Computed energy above the bulk and minimum direct gap for a set of sheets that contain zinc

The table below lists the energy above the bulk and minimum direct gap of 16 sheets that contain zinc, calculated with PBE+D3(BJ) in VASP 6.6.1.

| crystal | form | energy above the bulk (J/m²) | minimum direct gap (eV) |
|---|---|---|---|
| ZnCd2Cl6 | single layer | 0.194 | 4.0 |
| ZnCd3Cl8 | single layer | 0.190 | 4.0 |
| ZnCdP2S6 | single layer | 0.305 | 2.6 |
| ZnSn2O3 | single layer | 0.335 | 2.3 |
| TiZnCl2O2 | single layer | 0.236 | 2.2 |
| ZnAl2P2I2 | single layer | 0.332 | 2.0 |
| ZnGeBr6 | 3 layers | 0.218 | 1.4 |
| ZnSn7O8 | 2 layers | 0.519 | 1.4 |
| Zn2PI | 4 layers | 0.334 | 0.9 |
| ZnCd3Se4 | 5 layers | 0.522 | 0.9 |
| Ta2ZnS4 | single layer | 0.576 | 0.9 |
| TiZnSb2 | single layer | 0.556 | 0.9 |
| ZnPbTeSe | 4 layers | 0.347 | 0.7 |
| ZnPTe3 | single layer | 0.364 | 0.6 |
| Zn2NCl | single layer | 0.338 | 0.5 |
| Zn2GeP2Cl2 | 2 layers | 0.482 | 0.2 |

Among the crystals considered, Ta2ZnS4 has the highest energy above the bulk (0.576 J/m²) and ZnCd3Cl8 the lowest (0.190 J/m²). As a rule, though not without exceptions, crystals whose minimum direct gap is larger have a lower energy above the bulk. An exception is ZnCd3Se4: its minimum direct gap (0.9 eV) is larger than that of Zn2NCl (0.5 eV), yet its energy above the bulk (0.522 J/m²) is higher than that of Zn2NCl (0.338 J/m²).